The rows hold 11 films that contain cobalt. Their mean nearest-neighbour distance and surface energy are calculated values, obtained with EAM in LAMMPS.

```
crystal         crystal structure    film  mean nearest-neighbour distance (Å)  surface energy (J/m²)
AlCo(110)               CsCl type  12.1 Å                                 2.40                   2.84
CoNiPt2(110)                 Pmmm   8.7 Å                                 2.56                   2.39
Ta8Co(110)                 I4/mmm  20.3 Å                                 2.77                   2.04
FeCoNi(100)                  Imm2   5.0 Å                                 2.45                   2.02
CoNiPd(100)                  I4mm   6.6 Å                                 2.50                   1.94
CoNiCu(110)                  I4mm   7.0 Å                                 2.48                   1.81
Fe3CoNiPd(010)               Amm2   3.7 Å                                 2.49                   1.74
Fe3Co2Ni(100)                Cmmm   3.9 Å                                 2.43                   1.69
CoNiPd2(110)                 Pmm2   4.3 Å                                 2.52                   1.61
Co3Ag(100)                 I4/mmm   5.5 Å                                 2.55                   1.60
Fe2CoCu(110)                 Pmmm   4.2 Å                                 2.47                   1.50
```

At the top for surface energy stands AlCo(110), with 2.84 J/m². At the bottom stands Fe2CoCu(110), with 1.50 J/m². In this table the surface energy neither rises nor falls with the mean nearest-neighbour distance in any clear way.